## Calculated values of volume per atom, maximum zone-centre phonon frequency without LO shift and minimum optical phonon frequency for crystals of space group P-3m1 that contain oxygen

Calculations with SevenNet-l3i5, performed in SevenNet 0.13.0, yield the volume per atom, maximum zone-centre phonon frequency without LO shift and minimum optical phonon frequency of the 10 crystals of space group P-3m1 that contain oxygen listed below.

```
crystal     volume per atom (Å³)  max. phonon at Γ, no LO shift (cm⁻¹)  min. optical phonon at Γ (cm⁻¹)
Mg3ZrSn2O9                  13.9                                   890                             -241
Ba2SrTi3O9                  12.8                                   733                             -202
Nb2Pb4O9                    16.5                                   800                             -150
Sr2ReGeO6                   13.7                                   631                              -98
Sr2TiGeO6                   13.6                                   674                              -94
MgNb2Pb3O9                  13.8                                   798                              -93
Sr2CrGeO6                   13.1                                   619                              -76
Sr3MgNb2O9                  13.4                                   811                              -71
ZnCu2SiO4                   10.9                                   743                               41
Li2MnO2                      9.6                                   539                              193
```

- The largest volume per atom in the table belongs to Nb2Pb4O9, with 16.5 Å³, and the smallest to Li2MnO2, with 9.6 Å³.
- The volume per atom and the minimum optical phonon frequency tend to move in opposite directions across the table.
- A counterexample is provided by MgNb2Pb3O9 and Ba2SrTi3O9. The volume per atom is 13.8 Å³ for MgNb2Pb3O9 and 12.8 Å³ for Ba2SrTi3O9, so that of MgNb2Pb3O9 is larger. The minimum optical phonon frequency is -93 cm⁻¹ for MgNb2Pb3O9 and -202 cm⁻¹ for Ba2SrTi3O9, so that of MgNb2Pb3O9 is higher.
- The 3 crystals that contain niobium have a mean volume per atom of 14.6 Å³. For the remaining crystals the mean is 12.5 Å³.

A negative entry in the table is to be read as an imaginary frequency. It follows that the corresponding structure does not represent a stable form.